### Calculated effective hole mass and formation energy for a set of crystals that contain zinc

Gathered in the table are 12 crystals that contain zinc, together with their effective hole mass and formation energy as calculated with the unnamed plane-wave code using PBEsol.

| crystal | structure | hole mass (mₑ) | formation energy (eV/atom) |
|---|---|---|---|
| Zn2Cd3HgTe6 | P1 | 0.1 | −0.34 |
| MgZnHgTe3 | C222 | 0.2 | −0.44 |
| MgZn2Te3 | P6_3mc | 0.3 | −0.52 |
| ZrZnCu2Se4 | I-4 | 0.6 | −0.59 |
| Zn2Cd5Se6S | R3m | 0.2 | −0.59 |
| Zn2CdHgS4 | R3m | 0.3 | −0.59 |
| Zn10Te3SeS6 | P1 | 0.3 | −0.65 |
| Mg2Zn3TeSe4 | R3m | 0.4 | −0.77 |
| TiZnN2 | P3m1 | 0.4 | −0.92 |
| CaZnCd2O4 | P3m1 | 0.5 | −1.55 |
| MgZn4O5 | R3m | 0.6 | −1.70 |
| MgZn4O5 | Cm | 0.6 | −1.70 |

Those 3 crystals in the table that contain oxygen show a mean formation energy of −1.65 eV/atom, the rest one of −0.60 eV/atom. In most of these crystals a higher formation energy is matched by a smaller effective hole mass, although this holds as a tendency rather than a rule. One pair that goes against it is ZrZnCu2Se4 and TiZnN2. Although ZrZnCu2Se4 has the higher formation energy, −0.59 eV/atom compared with −0.92 eV/atom, its effective hole mass of 0.6 mₑ is larger than the 0.4 mₑ of TiZnN2.